# Table of maximum atomic spin moment and volume per atom for crystals that contain chromium

What follows is a table of maximum atomic spin moment and volume per atom for 10 crystals that contain chromium, computed with GPAW 26.7.0 at the PBE level. The mean atomic mass listed here follows from the formula and is therefore independent of the calculations. It should be kept in mind that calculations like these cannot tell whether all of the crystals can be made, and some of them have so far existed only on paper.

<table>
<tr><th>crystal</th><th>structure</th><th>mean atomic mass (u)</th><th>max. spin moment of an atom (μB)</th><th>volume per atom (Å³)</th></tr>
<tr><td>CrH2</td><td>fluorite</td><td>18.00</td><td>0.8</td><td>5.8</td></tr>
<tr><td>TiCrO4</td><td>Cmmm</td><td>27.31</td><td>2.0</td><td>10.2</td></tr>
<tr><td>KCrCuN2</td><td>P-4m2</td><td>36.53</td><td>2.0</td><td>15.5</td></tr>
<tr><td>NaCrWS4</td><td>P2/m</td><td>55.30</td><td>2.3</td><td>20.0</td></tr>
<tr><td>CsCrP2Se7</td><td>C2</td><td>72.70</td><td>2.7</td><td>31.7</td></tr>
<tr><td>Cr2S3</td><td>R-3</td><td>40.03</td><td>2.8</td><td>17.7</td></tr>
<tr><td>CrCuF4</td><td>Cmmm</td><td>31.92</td><td>2.9</td><td>12.9</td></tr>
<tr><td>Cr2Se3</td><td>R-3</td><td>68.18</td><td>2.9</td><td>20.5</td></tr>
<tr><td>Cr2Te3</td><td>R-3</td><td>97.36</td><td>3.0</td><td>25.1</td></tr>
<tr><td>VCrCl2F6</td><td>Fm-3m</td><td>28.78</td><td>3.0</td><td>12.9</td></tr>
</table>

In general, the mean atomic mass follows the volume per atom: where the volume per atom is larger, the mean atomic mass is usually higher too. One departure from this trend is CsCrP2Se7: its volume per atom of 31.7 Å³ is larger than that of Cr2Te3 (25.1 Å³), yet its mean atomic mass, 72.70 u, is lower than the 97.36 u of Cr2Te3. In the series Cr2S3 17.7 Å³, Cr2Se3 20.5 Å³, Cr2Te3 25.1 Å³, where only one element changes as it moves down its group, the volume per atom rises at every step. The volume per atom is largest for CsCrP2Se7, with 31.7 Å³, and smallest for CrH2, with 5.8 Å³.